## Calculated density of states near the Fermi level, mean nearest-neighbour distance and formation energy for crystals of three elements

This table holds calculated density of states near the Fermi level, mean nearest-neighbour distance and formation energy for 12 crystals of three elements. The method was r2SCAN, run in VASP 6.6.1.

```
crystal                DOS within 0.2 eV of the Fermi level (states/eV per atom)  mean nearest-neighbour distance (Å)  formation energy (eV/atom)
LiAg2Ge (Heusler)                                                            0.2                               2.7539                      -0.127
AgPtW2 (Pmm2)                                                                0.5                               2.7344                       0.265
GaCuAu2 (Heusler)                                                            0.3                               2.7136                      -0.092
AlInPt (half-Heusler)                                                        0.4                               2.6754                      -0.700
TiReGe (P-62m)                                                               0.2                               2.5508                      -0.533
SiGe2Pb (R3m)                                                                0.1                               2.4871                       0.225
NiPdGe4 (R-3m)                                                               0.4                               2.4798                      -0.121
Pt6SiGe2 (P-6)                                                               0.2                               2.4660                      -0.453
Ti2GaC (P6_3/mmc)                                                            0.3                               2.2879                      -0.876
HfNbC2 (P-6m2)                                                               0.5                               2.2616                      -0.777
Ta2MoN3 (P-6m2)                                                              0.4                               2.2100                      -1.010
Ca2NbO4 (I4/mmm)                                                             0.4                               2.0648                      -3.042
```

Of all the crystals here, AgPtW2 has the highest formation energy: 0.265 eV/atom. At the other end sits Ca2NbO4, with -3.042 eV/atom. Crystals with a higher formation energy tend to have a larger mean nearest-neighbour distance as well. The rule is not strict. Compare SiGe2Pb and LiAg2Ge. SiGe2Pb has the higher formation energy, 0.225 eV/atom against -0.127 eV/atom. But its mean nearest-neighbour distance, 2.4871 Å, is smaller than the 2.7539 Å of LiAg2Ge.